For 12 films with (001) faces that contain sulfur, the minimum direct gap, ionisation energy and electron affinity were calculated with PBEsol, using GPAW 26.7.0, and the results are collected in the following table.

```
crystal         crystal structure                    film  minimum direct gap (eV)  ionisation energy (eV)  electron affinity (eV)
Hf3S2O4(001)                    –   8 Å, S at the surface                    2.030                    6.68                   5.067
TiCu4S4(001)                I-42m                  10.5 Å                    1.294                    5.63                   4.771
Os3Se4S2(001)                   –   9 Å, S at the surface                    0.261                    4.96                   4.711
Na4SnS4(001)              P-42_1c                  13.9 Å                    2.064                    5.91                   3.846
Cu4Ag2S3(001)                   –  8 Å, Ag at the surface                    0.673                    4.02                   3.394
BaS2(001)                    Cmcm                   9.0 Å                    1.380                    3.63                   3.078
Na4ZnCdS4(001)               I222                  10.9 Å                    2.177                    4.87                   2.695
PbSO3(001)                   Pnma                  10.2 Å                    3.465                    6.05                   2.645
Li2Cu4S3(001)                   –  8 Å, Li at the surface                    0.462                    3.07                   2.612
MgS(001)                rock salt                   5.2 Å                    3.352                    5.80                   2.537
Na2SO4(001)                  Fddd                  15.4 Å                    4.949                    7.00                   2.071
CaSO4(001)                   Cmcm                  14.0 Å                    6.223                    7.18                   1.581
```

The ionisation energy is highest for CaSO4(001), at 7.18 eV, and lowest for Li2Cu4S3(001), at 3.07 eV. As the minimum direct gap increases, the ionisation energy mostly increases too. Compare BaS2(001) with Os3Se4S2(001). The minimum direct gap is larger for BaS2(001) (1.380 eV, against 0.261 eV), while the ionisation energy of BaS2(001) is lower (3.63 eV, against 4.96 eV). Another case that does not follow the tendency concerns MgS(001) and Hf3S2O4(001). MgS(001) has the larger minimum direct gap of the two (3.352 eV compared with 2.030 eV), whereas its ionisation energy is lower, at 5.80 eV compared with 6.68 eV for Hf3S2O4(001). Averaged over the 4 crystals that contain oxygen, the ionisation energy is 6.73 eV. For the remaining crystals the mean is 4.74 eV.